This brief covers 18 oxygen vacancies in crystals that contain oxygen. For each, it gives gap between filled and empty levels and defect formation energy. The values come from PBE calculations run in VASP.

```
crystal        crystal structure                                               defect  gap between filled and empty levels (eV)  defect formation energy (eV)
GeSn3O8                     P2/m            O vacancy (site 1 of 4), cell of 23 atoms                                      0.28                         3.853
YTaO4                       P2/c            O vacancy (3-fold site), cell of 23 atoms                                      1.07                         6.518
ScAgO2                  P6_3/mmc                          O vacancy, cell of 31 atoms                                      1.43                         4.511
LaYO3                         Cm            O vacancy (site 1 of 9), cell of 29 atoms                                      0.40                         6.263
ZnSb2O4                 P4_2/mbc  O vacancy (next to 2 Sb and 1 Zn), cell of 27 atoms                                      1.06                         3.430
KLiTa2O6                    Pmm2           O vacancy (next to 2 Ta), cell of 29 atoms                                      0.00                         6.315
HfSnO4                      Cmmm  O vacancy (next to 1 Hf and 2 Sn), cell of 23 atoms                                      0.90                         4.200
KLaTi2O6                    Amm2            O vacancy (site 3 of 3), cell of 29 atoms                                      0.00                         4.490
Al2O3                       C2/m            O vacancy (site 1 of 3), cell of 29 atoms                                      3.24                         6.452
Y2SiGeO7                      Cm            O vacancy (site 5 of 5), cell of 32 atoms                                      2.68                         5.939
ZnGaTlO4                     R3m           O vacancy (next to 1 Ga), cell of 27 atoms                                      0.84                         2.376
ZnAl4CdO8                  F-43m  O vacancy (next to 3 Al and 1 Cd), cell of 27 atoms                                      1.89                         4.205
MgAl4CdO8                  F-43m  O vacancy (next to 3 Al and 1 Mg), cell of 27 atoms                                      1.77                         6.600
LaTaO4                    P2_1/c            O vacancy (site 3 of 4), cell of 23 atoms                                      0.27                         6.312
Zr2SiGeO8                   Cmm2            O vacancy (site 4 of 4), cell of 23 atoms                                      2.52                         4.326
CaV2O6                      C2/m            O vacancy (site 3 of 3), cell of 26 atoms                                      0.13                         4.236
Lu2TaNbSi4O16              P-4m2            O vacancy (site 2 of 4), cell of 23 atoms                                      0.66                         5.222
Mg5ZnO6                    P-6m2            O vacancy (site 2 of 4), cell of 35 atoms                                      0.70                         6.285
```

No clear trend links the gap between filled and empty levels to the defect formation energy here. Split the table by whether the crystals contain aluminium. The 3 that do average 2.30 eV in gap between filled and empty levels. The rest average 0.86 eV. By gap between filled and empty levels, the O vacancy in YTaO4 and the O vacancy in ZnSb2O4 are almost equal, at 1.07 eV and 1.06 eV. By defect formation energy, they are not, at 6.518 eV and 3.430 eV.